# Calculated mean nearest-neighbour distance and formation energy for crystals that contain titanium

Here, 15 crystals that contain titanium are listed with their mean nearest-neighbour distance and formation energy. Each value was computed with MS-PBEl in VASP 6.6.1.

| crystal | mean nearest-neighbour distance (Å) | formation energy (eV/atom) |
|---|---|---|
| TiSiO4 (I-4m2) | 1.8068 | -2.74 |
| TiSnO4 (I-4m2) | 2.0019 | -2.27 |
| ZrTiN2 (P-6m2) | 2.1986 | -1.56 |
| ZrTiCN (R3m) | 2.2165 | -1.29 |
| HfTiMo2N2 (Pm) | 2.1134 | -0.79 |
| Ti2GaC (R-3m) | 2.2913 | -0.78 |
| Ti2TaSi2 (P4/mbm) | 2.5032 | -0.71 |
| Ti2VSi2 (P4/mbm) | 2.4588 | -0.68 |
| TiMoCN (R3m) | 2.1240 | -0.67 |
| Ti2WSi2 (P4/mbm) | 2.4706 | -0.63 |
| TiTaAl4 (Amm2) | 2.7335 | -0.33 |
| TiTaSi2C4 (P3m1) | 1.9457 | -0.06 |
| TiCrSiC3 (P3m1) | 1.9344 | 0.13 |
| TiMoSiC3 (P3m1) | 1.9567 | 0.17 |
| TiWSiC3 (P3m1) | 1.9556 | 0.18 |

The formation energy does not show a clear connection to the mean nearest-neighbour distance here.